I ran SevenNet-l3i5 calculations in SevenNet 0.13.0 for 9 crystals of space group P1 that contain selenium, and the table below gives the lattice parameter b and bulk modulus that came out of them.

```
crystal	b (Å)	bulk modulus (GPa)
CsRbLu2Se4	8.52	35
Na4Mg2SeS3	7.91	23
Ga2CuAgTe2SeS	6.00	49
ZnCu2GeTe3Se	5.98	52
Al3GaTeSeS2	7.11	32
AlGa3TeSeS2	7.15	29
Al3Ga5Te2Se2S4	7.17	28
ZnCu2GeTeSe3	5.77	57
ZnCu2GeTe2Se2	5.87	55
```

No crystal in the table has a lattice parameter b above that of CsRbLu2Se4, which is 8.52 Å, or below that of ZnCu2GeTeSe3, which is 5.77 Å. The lattice parameter b and the bulk modulus broadly run against each other here, so that a larger lattice parameter b usually comes with a lower bulk modulus.

An example that does not follow the pattern is CsRbLu2Se4, whose lattice parameter b of 8.52 Å exceeds the 7.15 Å of AlGa3TeSeS2, while the bulk modulus of CsRbLu2Se4 (35 GPa) is higher than that of AlGa3TeSeS2 (29 GPa). If you separate out the 4 crystals that contain copper, their mean lattice parameter b is 5.91 Å, against 7.57 Å for the remaining ones.